For each of 17 films with (10-10) faces, the table shows the work function, surface energy and density of states near the Fermi level. These figures were computed with PBE, using CP2K.

```
crystal           crystal structure    film  work function (eV)  surface energy (J/m²)  DOS within 0.2 eV of the Fermi level (states/eV per atom)
Pt2Ge(10-10)                  P-62m  11.9 Å               4.937                    1.3                                                        0.3
GaSn(10-10)               NiAs type  11.5 Å               3.944                    0.4                                                        0.4
ZrAlN2(10-10)                 P-3m1   7.8 Å               3.816                    1.7                                                        0.3
NbC(10-10)                NiAs type   5.4 Å               3.696                    2.4                                                        0.5
AlNi(10-10)                    R-3m   7.1 Å               4.242                    1.4                                                        0.6
Al6Cu2Ru(10-10)               P-3m1   7.1 Å               4.364                    1.5                                                        0.5
PdPtSi(10-10)                 P-62m  22.4 Å               4.829                    1.6                                                        0.2
CrTe(10-10)               NiAs type  10.7 Å               4.493                    0.4                                                        0.4
ReB2(10-10)                P6_3/mmc  10.1 Å               4.854                    3.3                                                        0.3
ZrTi2(10-10)                 P6/mmm  16.1 Å               3.447                    2.0                                                        1.4
Al5Mo(10-10)                 P6_322   8.5 Å               4.101                    1.9                                                        0.5
Ru(10-10)                       hcp  11.8 Å               4.900                    3.0                                                        1.2
TaNb3V2N6(10-10)              P-62m  13.0 Å               4.044                    2.7                                                        0.5
MoN(10-10)                 P6_3/mmc   9.9 Å               4.693                    2.0                                                        0.5
TiS(10-10)                NiAs type   5.6 Å               3.995                    0.9                                                        0.6
LaY(10-10)                     R-3m   5.3 Å               3.090                    0.9                                                        2.1
TaN(10-10)                    P-62m   7.5 Å               4.380                    2.8                                                        0.4
```

The work function and the surface energy show no clear relation in this table.